For 8 crystals that contain aluminium, the table gives the formation energies as PET-OMAD-S calculations in UPET 0.3.1 yield them. The mean atomic mass in the table follows from the formula and not from the calculations.

| crystal | structure | formation energy (eV/atom) | mean atomic mass (u) |
|---|---|---|---|
| TiTa2Al8Mo | Imm2 | −0.2688 | 60.1 |
| Al2Ga3InSb6 | P3m1 | −0.1010 | 92.4 |
| AlIn | Cmcm | 0.2145 | 70.9 |
| Al4AsN3 | P3m1 | −0.9747 | 28.1 |
| Al5B2N7 | R3m | −1.1861 | 18.2 |
| V3Al3N8 | R-3m | −0.9539 | 24.7 |
| MgAlSi | P4/nmm | −0.0246 | 26.5 |
| AlIn2N3 | Cmc2_1 | −0.5015 | 49.8 |

AlIn has the highest formation energy in the table, 0.2145 eV/atom, and Al5B2N7 the lowest, −1.1861 eV/atom. On the whole, the mean atomic mass grows with the formation energy: where the formation energy is higher, the mean atomic mass is mostly higher too. MgAlSi and TiTa2Al8Mo run against this trend: MgAlSi has the higher formation energy (−0.0246 eV/atom against −0.2688 eV/atom), yet its mean atomic mass is lower, 26.5 u against 60.1 u. Averaged over the 4 crystals that contain nitrogen, the formation energy comes to −0.9041 eV/atom, compared with −0.0450 eV/atom for the rest.